Calculations with PBEsol in VASP give the minimum optical phonon frequency and density of states near the Fermi level of 11 crystals that contain nickel, collected in the table below.

| crystal | structure | min. optical phonon at Γ (cm⁻¹) | DOS within 0.2 eV of the Fermi level (states/eV per atom) |
|---|---|---|---|
| InNi2Cu | P4/mmm | 126 | 0.352 |
| Al2Ni | antifluorite | 278 | 0.429 |
| Ni2PtSi4 | R-3m | 75 | 0.272 |
| NiPtSi2 | P4mm | 132 | 0.258 |
| Ga2Ni | P-3m1 | 83 | 0.429 |
| NiAg | R-3m | 114 | 0.990 |
| LaNi2B2C | I4/mmm | 142 | 0.367 |
| VNiAs | half-Heusler | 214 | 0.925 |
| Ni3Sb | P6_3/mmc | 104 | 0.771 |
| ZrTiNi2 | Heusler | 53 | 1.309 |
| NiSi2 | P4/mmm | 179 | 0.362 |

- Looking at density of states near the Fermi level alone, ZrTiNi2 leads with 1.309 states/eV per atom, and NiPtSi2 trails with 0.258 states/eV per atom.
- In this table, minimum optical phonon frequency and density of states near the Fermi level show no clear relation to each other.
- For density of states near the Fermi level, the 3 crystals that contain silicon average 0.297 states/eV per atom, against 0.697 states/eV per atom for the others.